**Band gap, density and volume per atom for a set of crystals of four elements**

Calculations with the unnamed code at the r2SCAN level furnish the band gap, density and volume per atom of the 9 crystals of four elements collected in the following table. The mean atomic mass is not a result of the calculations but follows directly from the chemical formula.

| crystal | structure | band gap (eV) | density (g/cm³) | mean atomic mass (u) | volume per atom (Å³) |
|---|---|---|---|---|---|
| ZrTiGe2O6 | I4mm | 1.89 | 4.7 | 38.0 | 13.46 |
| Ba3ZrPb2O9 | P-3m1 | 1.49 | 7.6 | 70.8 | 15.43 |
| Si6GeSn2C3 | Cm | 0.00 | 4.1 | 42.9 | 17.25 |
| ZrSiGe2O8 | Imm2 | 2.97 | 5.5 | 32.7 | 9.79 |
| In8CoCuPd2 | I4/mmm | 0.00 | 8.3 | 104.5 | 20.91 |
| SrCuAuGe2 | I-4m2 | 0.00 | 8.2 | 98.7 | 19.96 |
| ZrHfZn2O6 | Fm-3m | 0.00 | 6.1 | 49.6 | 13.43 |
| Ga4GeSb2Te | I-42m | 0.49 | 5.4 | 90.3 | 27.70 |
| TiTaNbAl5 | P4/mmm | 0.00 | 5.9 | 57.1 | 16.12 |

There is a general tendency for the density to be higher in those crystals whose mean atomic mass is higher. Compare Ga4GeSb2Te with ZrHfZn2O6. With 90.3 u against 49.6 u, Ga4GeSb2Te has a higher mean atomic mass, yet its density of 5.4 g/cm³ is lower than the 6.1 g/cm³ of ZrHfZn2O6.

Although its atoms are heavier, Ga4GeSb2Te is less dense than ZrHfZn2O6. This follows entirely from the volume per atom, which is 27.70 Å³ for Ga4GeSb2Te but only 13.43 Å³ for ZrHfZn2O6. Likewise, Si6GeSn2C3 has a higher mean atomic mass than ZrSiGe2O8 (42.9 u and 32.7 u respectively), but the density of Si6GeSn2C3, at 4.1 g/cm³, is lower than that of ZrSiGe2O8, at 5.5 g/cm³. With a volume per atom of 17.25 Å³, against 9.79 Å³ for ZrSiGe2O8, Si6GeSn2C3 is the less dense crystal, and this difference accounts for the result despite the heavier atoms of Si6GeSn2C3. No crystal in the table exceeds In8CoCuPd2 in density (8.3 g/cm³), and none falls below Si6GeSn2C3 (4.1 g/cm³). A mean density of 5.6 g/cm³ is found for the 5 crystals that contain germanium, and one of 7.0 g/cm³ for the remaining crystals.